### Calculated values of maximum gap near the Fermi level and maximum atomic spin moment across point defects in crystals that contain yttrium

For 9 point defects in crystals that contain yttrium, we report the maximum gap near the Fermi level and maximum atomic spin moment as obtained from calculations with SCAN, run in VASP. The geometries come from an earlier relaxation with PBEsol and were kept as they were for the present calculations.

```
crystal   crystal structure                             defect  max. gap near the Fermi level (eV)  max. spin moment of an atom (μB)
YNbGe2O8                I-4         In-doped, cell of 24 atoms                                3.28                               0.1
Y2ScAlO6              P-6m2  Li interstitial, cell of 31 atoms                                3.27                               0.2
Y2Ge2O7                C2/m         Ca-doped, cell of 33 atoms                                4.39                               0.2
YAl7N8                 Cmmm                            6.25% C                                3.13                               0.3
LaYH2O4                  Pm   H interstitial, cell of 33 atoms                                2.65                               0.3
YScNb2O8                 P2  Nb interstitial, cell of 25 atoms                                2.08                               0.4
La4Y2O9                C2/m        Y vacancy, cell of 29 atoms                                3.27                               0.5
YNbO4                  P2_1       Nb vacancy, cell of 23 atoms                                1.52                               0.6
Y2Si2O7                C2/m       Si vacancy, cell of 32 atoms                                2.27                               0.8
```

Looking at the maximum gap near the Fermi level and the maximum atomic spin moment side by side, one tends to fall as the other rises: a larger maximum gap near the Fermi level mostly comes with a smaller maximum atomic spin moment. Set against the H interstitial in LaYH2O4, the Y vacancy in La4Y2O9 breaks the pattern: with 3.27 eV its maximum gap near the Fermi level is larger than the 2.65 eV of the H interstitial in LaYH2O4, but with 0.5 μB its maximum atomic spin moment is larger than the 0.3 μB of the H interstitial in LaYH2O4. In-doped YNbGe2O8 and the Y vacancy in La4Y2O9 have nearly the same maximum gap near the Fermi level, 3.28 eV and 3.27 eV, but clearly different maximum atomic spin moments, 0.1 μB and 0.5 μB.